### Mean nearest-neighbour distance and density of states near the Fermi level for a set of single layers

This table contains 15 single layers together with their mean nearest-neighbour distance and density of states near the Fermi level, each calculated with PBE as implemented in VASP 6.6.1.

```
crystal       mean nearest-neighbour distance (Å)  DOS within 0.2 eV of the Fermi level (states/eV per atom)
Cd3GeTeSe2S                                  2.73                                                      0.195
Nb2Se3S                                      2.54                                                      0.807
HfSnSe4                                      2.70                                                      0.183
HfWSeS3                                      2.48                                                      0.539
CuPt3Se4                                     2.47                                                      0.566
MgSiTe3                                      2.79                                                      0.399
ZrNbWS6                                      2.47                                                      0.474
La2C2IBr                                     2.33                                                      0.343
Ta2Se3S                                      2.54                                                      0.711
Y2C2IBr                                      2.22                                                      0.306
MoSnSe4                                      2.59                                                      0.352
Zr2Sn2Te3Se5                                 2.74                                                      0.203
TiPtTe2S2                                    2.48                                                      0.360
WSnSe2S2                                     2.50                                                      0.252
Sc2C2IBr                                     2.11                                                      0.336
```

The density of states near the Fermi level ranges from 0.183 states/eV per atom for HfSnSe4 to 0.807 states/eV per atom for Nb2Se3S. The mean nearest-neighbour distance and the density of states near the Fermi level show no systematic relation here. A mean density of states near the Fermi level of 0.247 states/eV per atom is found for the 4 crystals that contain tin, and one of 0.458 states/eV per atom for the rest.